Minimum direct gaps calculated for crystals that contain lithium

I calculated the minimum direct gaps of 10 crystals that contain lithium with PBE0@PBE, using GPAW, and collected the results in the following table. The crystal structures used here had been relaxed beforehand with PBE. The column with the mean atomic mass was added from the formulas and was not an output of the calculations.

| crystal | mean atomic mass (u) | minimum direct gap (eV) |
|---|---|---|
| LiYTeO (P3m1) | 59.9 | 2.0 |
| LiAgCl2 (P4/mmm) | 46.4 | 5.6 |
| LiAgCl2 (Pmn2_1) | 46.4 | 4.7 |
| CsLiNb2O6 (R3m) | 42.2 | 5.6 |
| Li2TaNbO6 (P4/mmm) | 38.4 | 4.5 |
| Li5AuCl6 (R3) | 37.0 | 4.7 |
| Li6AgBiO6 (R-3m) | 32.5 | 2.7 |
| Li2AlAgN2 (Pmn2_1) | 29.5 | 2.2 |
| Li16Sb2N8O (R-3) | 17.9 | 4.2 |
| LiHF2 (R-3m) | 11.5 | 11.1 |

The largest minimum direct gap in the table was found for LiHF2, at 11.1 eV, while the smallest minimum direct gap was that of LiYTeO, at 2.0 eV. I looked for a link between mean atomic mass and minimum direct gap but found none that was clear in these data.